### Calculated volume per atom and density for crystals that contain rhodium

For 8 crystals that contain rhodium, I give the volume per atom and density below. These are calculated values, obtained with MS2 as implemented in GPAW. The column for mean atomic mass is derived from each formula, not computed.

| crystal | structure | volume per atom (Å³) | mean atomic mass (u) | density (g/cm³) |
|---|---|---|---|---|
| Al2Rh | P4/mmm | 16.8 | 52.29 | 5.184 |
| LiRhO2 | R-3m | 9.5 | 35.46 | 6.172 |
| Zr3Al3Cu2Rh | P-62m | 16.7 | 64.96 | 6.473 |
| Mg2AgRh | Heusler | 16.0 | 64.85 | 6.710 |
| ScRhSe | half-Heusler | 18.4 | 75.61 | 6.809 |
| MgRh | CsCl type | 14.8 | 63.61 | 7.120 |
| CuRh | P4/mmm | 12.7 | 83.23 | 10.895 |
| PtRh | P4/mmm | 14.3 | 149.00 | 17.290 |

The density is highest for PtRh and lowest for Al2Rh, at 17.290 g/cm³ and 5.184 g/cm³ respectively. Where the density is higher, the mean atomic mass is usually higher too. I note an exception in MgRh and Zr3Al3Cu2Rh. The density is 7.120 g/cm³ for MgRh and 6.473 g/cm³ for Zr3Al3Cu2Rh, and the mean atomic mass is 63.61 u and 64.96 u, so the mean atomic mass of MgRh is lower. Although its atoms are heavier, Zr3Al3Cu2Rh is less dense than MgRh because they take up more room: 16.7 Å³ per atom against 14.8 Å³. Density is mean atomic mass over volume per atom, so this accounts for the difference.